### Minimum direct gaps across crystals that contain germanium

The table below lists the minimum direct gaps of 12 crystals that contain germanium, calculated with revPBE in SIESTA. The crystal structures used here had been relaxed beforehand with PBEsol. The mean atomic mass listed in the table follows from the formula of each crystal and does not depend on the calculations.

```
crystal	minimum direct gap (eV)	mean atomic mass (u)
GeTe (R3m)	0.4	100
Hf3GeO8 (P-4m2)	1.2	61
ZnBeGeSnP4 (I-4)	1.4	49
Ti2GeSnO6 (P4/mmm)	1.4	38
Ge2SiN4 (R3m)	2.0	33
SiGe3O8 (Cmmm)	2.2	31
Ge3N4 (P6_3/m)	2.3	39
TiSi4GeN8 (F-43m)	3.2	25
Si2GeN4 (P2_1/m)	4.0	26
TiGe2O6 (C2)	4.2	32
ZrHfGe2O8 (I-4)	4.2	45
Si2GeO6 (C222)	4.5	25
```

In the table, Si2GeO6 has the largest minimum direct gap and GeTe the smallest, with values of 4.5 eV and 0.4 eV respectively. On the whole, crystals with a higher mean atomic mass tend to have a smaller minimum direct gap, although the trend is not without exceptions. Looking closely, ZrHfGe2O8 and SiGe3O8 do not fit the pattern. The mean atomic mass is 45 u for ZrHfGe2O8 and 31 u for SiGe3O8, while the minimum direct gap is 4.2 eV for ZrHfGe2O8 and 2.2 eV for SiGe3O8, so the minimum direct gap of ZrHfGe2O8 is larger. We see the same kind of departure in TiGe2O6 and TiSi4GeN8. Of the two, TiGe2O6 has the higher mean atomic mass, with 32 u against 25 u for TiSi4GeN8, and yet the minimum direct gap of TiGe2O6, 4.2 eV, is larger than that of TiSi4GeN8, 3.2 eV.